Calculations with r2SCAN+D3(BJ), run in VASP, provide the maximum atomic spin moment and gap between filled and empty levels of the 8 point defects in crystals that contain silicon below. A separate method, PBEsol, supplies the relaxed crystal structures used here.

| crystal | crystal structure | defect | max. spin moment of an atom (μB) | gap between filled and empty levels (eV) |
|---|---|---|---|---|
| SiO2 | C2 | As-doped, cell of 24 atoms | 0.41 | 1.75 |
| In2Si2O7 | C2/m | Bi-doped, cell of 33 atoms | 0.26 | 0.75 |
| Si3N4 | I-43d | Bi-doped, cell of 28 atoms | 0.15 | 0.26 |
| Si3Ge3N8 | Pm | Si vacancy (site 1 of 3), cell of 27 atoms | 0.75 | 0.15 |
| Si2GeN4 | Pm | Ge vacancy (site 2 of 2), cell of 27 atoms | 0.75 | 0.02 |
| Ge2SiN4 | Pm | Ge vacancy (site 4 of 4), cell of 27 atoms | 0.73 | 0.00 |
| Si5SnC6 | R3 | Bi-doped, cell of 48 atoms | 0.10 | 0.00 |
| Si5GeN8 | R-3m | C-doped, cell of 28 atoms | 0.34 | 0.00 |

The maximum atomic spin moment and the gap between filled and empty levels show no clear relation in this table. The mean gap between filled and empty levels is 0.09 eV for the 5 crystals that contain nitrogen and 0.83 eV for all other entries.